Using the unnamed code and the PBE method, we computed the maximum zone-centre phonon frequency without LO shift and net spin moment per atom for 10 crystals that contain chromium, and the table gathers them in one place.

<table>
<tr><th>crystal</th><th>structure</th><th>max. phonon at Γ, no LO shift (cm⁻¹)</th><th>net moment per atom (μB)</th></tr>
<tr><td>LuCrO3</td><td>Pnma</td><td>624.1</td><td>0.60</td></tr>
<tr><td>YCrO3</td><td>Pnma</td><td>625.2</td><td>0.60</td></tr>
<tr><td>Nb3Cr2N5</td><td>C2/m</td><td>562.7</td><td>0.51</td></tr>
<tr><td>Cr2Cl5</td><td>C2/c</td><td>305.4</td><td>1.00</td></tr>
<tr><td>CrAgSe2</td><td>R3m</td><td>264.4</td><td>0.75</td></tr>
<tr><td>Cr2Br5</td><td>C2/c</td><td>250.9</td><td>1.00</td></tr>
<tr><td>Cr4AlCuS8</td><td>F-43m</td><td>398.0</td><td>0.86</td></tr>
<tr><td>ZrCrN2</td><td>P-3m1</td><td>551.0</td><td>0.59</td></tr>
<tr><td>Na2CrFeF6</td><td>C2/m</td><td>464.4</td><td>0.75</td></tr>
<tr><td>CrWO6</td><td>P4/mmm</td><td>836.4</td><td>0.02</td></tr>
</table>

As a rule of thumb, the net spin moment per atom runs against the maximum zone-centre phonon frequency without LO shift here. A crystal whose maximum zone-centre phonon frequency without LO shift is higher mostly has a net spin moment per atom that is smaller. The tendency does not hold everywhere. Compared with Nb3Cr2N5, YCrO3 has a higher maximum zone-centre phonon frequency without LO shift (625.2 cm⁻¹ against 562.7 cm⁻¹) but a larger net spin moment per atom (0.60 μB against 0.51 μB). The maximum zone-centre phonon frequency without LO shift ranges from 250.9 cm⁻¹ for Cr2Br5 up to 836.4 cm⁻¹ for CrWO6.